**Maximum gap near the Fermi level and maximum atomic spin moment of point defects in crystals that contain bromine from calculation**

In a series of GPAW calculations with r2SCAN+D3(BJ), the maximum gap near the Fermi level and maximum atomic spin moment were determined for 10 point defects in crystals that contain bromine, and the table summarizes the outcome.

| crystal | crystal structure | defect | max. gap near the Fermi level (eV) | max. spin moment of an atom (μB) |
|---|---|---|---|---|
| NbBr4 | C2/m | 12.5% Te | 0.427 | 0.4 |
| NaBiAsBr | R3m | Br vacancy, cell of 27 atoms | 0.516 | 0.1 |
| TiPBr | P3m1 | Ge-doped, cell of 27 atoms | 0.720 | 0.1 |
| BiSBr | Pnma | Ge-doped, cell of 24 atoms | 1.008 | 0.2 |
| BrF3 | Cmc2_1 | 25% Te | 1.175 | 0.4 |
| InBrO | Pmmn | 25% S | 1.404 | 0.5 |
| SbBr3 | R-3 | Sn-doped, cell of 32 atoms | 1.727 | 0.2 |
| Bi2BrClO2 | P4mm | Pb-doped, cell of 24 atoms | 2.191 | 0.2 |
| BeBr2 | Ibam | Br vacancy, cell of 29 atoms | 2.228 | 0.1 |
| BiBr3 | C2/m | Pb-doped, cell of 32 atoms | 2.530 | 0.2 |

No evident connection between the maximum atomic spin moment and the maximum gap near the Fermi level can be read from the table. Of all the crystals listed, Pb-doped BiBr3 shows the largest maximum gap near the Fermi level (2.530 eV) and NbBr4 with 12.5% Te the smallest (0.427 eV).